## Table: Young's modulus, Debye temperature and elastic constant C12 for crystals that contain niobium

We ran PET-MAD-S 1.6 calculations in UPET on 9 crystals that contain niobium and collected their Young's modulus, Debye temperature and elastic constant C12 in the table below. The mean atomic mass is not a calculated result. It follows directly from the formula.

| crystal | Young's modulus (GPa) | elastic Debye temperature (K) | mean atomic mass (u) | C12 (GPa) |
|---|---|---|---|---|
| Li3NbS4 (P-43m) | 9.57 | 154.6 | 30.2 | 4 |
| BaNbO3 (cubic perovskite) | 238.45 | 517.9 | 55.6 | 92 |
| TiTaNbC3 (I4mm) | 418.10 | 646.1 | 59.6 | 195 |
| Ta2Nb2MoC5 (R-3m) | 331.53 | 520.1 | 70.4 | 155 |
| HfNbCN (P4/mmm) | 371.54 | 544.5 | 74.4 | 216 |
| Ta2Nb2CN3 (P3m1) | 464.34 | 609.0 | 75.2 | 123 |
| Ta2Nb2WC5 (R-3m) | 346.40 | 503.1 | 79.2 | 146 |
| Nb3Te4 (P6_3/m) | 76.53 | 230.0 | 112.7 | 36 |
| Ta3Nb (P4/mmm) | 81.90 | 182.2 | 158.9 | 94 |

- There is a rough trend in the table: a higher elastic constant C12 mostly comes with a higher Young's modulus.
- An exception to watch for is Ta2Nb2MoC5. Its elastic constant C12 of 155 GPa is above the 123 GPa of Ta2Nb2CN3, and still its Young's modulus (331.53 GPa) is lower than that of Ta2Nb2CN3 (464.34 GPa).
- No crystal in the table has an elastic constant C12 above that of HfNbCN (216 GPa) or below that of Li3NbS4 (4 GPa).

Whether all of these crystals can be made is not something these calculations reveal. Some of them exist only on paper.